# Calculation record: density of states near the Fermi level and Fermi velocity of crystals with the hcp structure

The table lists the calculated density of states near the Fermi level and Fermi velocity of 14 crystals with the hcp structure. All values were obtained with r2SCAN in Quantum ESPRESSO. The structures used here come from a prior relaxation with PBEsol.

| crystal | DOS within 0.2 eV of the Fermi level (states/eV per atom) | mean Fermi velocity (×10⁵ m/s) |
|---|---|---|
| Hf | 0.695 | 4.4 |
| W | 0.984 | 5.3 |
| K | 0.688 | 8.6 |
| Os | 0.557 | 8.3 |
| Re | 0.726 | 5.2 |
| La | 1.550 | 4.2 |
| Tc | 0.910 | 5.3 |
| Al | 0.392 | 15.3 |
| Y | 1.790 | 2.9 |
| Ta | 1.228 | 4.8 |
| Mo | 1.170 | 5.5 |
| Au | 0.288 | 13.7 |
| Sc | 1.808 | 2.5 |
| Ti | 0.836 | 3.3 |

The Fermi velocity is highest for Al, at 15.3 ×10⁵ m/s, and lowest for Sc, at 2.5 ×10⁵ m/s. Crystals with a higher Fermi velocity tend to have a lower density of states near the Fermi level.

Compared with Hf, Mo has a higher Fermi velocity (5.5 ×10⁵ m/s against 4.4 ×10⁵ m/s) but a density of states near the Fermi level that is higher (1.170 states/eV per atom against 0.695 states/eV per atom). This pair runs against the tendency. Ta and Ti form another exception. Of the two, Ta has the higher Fermi velocity, 4.8 ×10⁵ m/s against 3.3 ×10⁵ m/s, but its density of states near the Fermi level of 1.228 states/eV per atom is higher than the 0.836 states/eV per atom of Ti.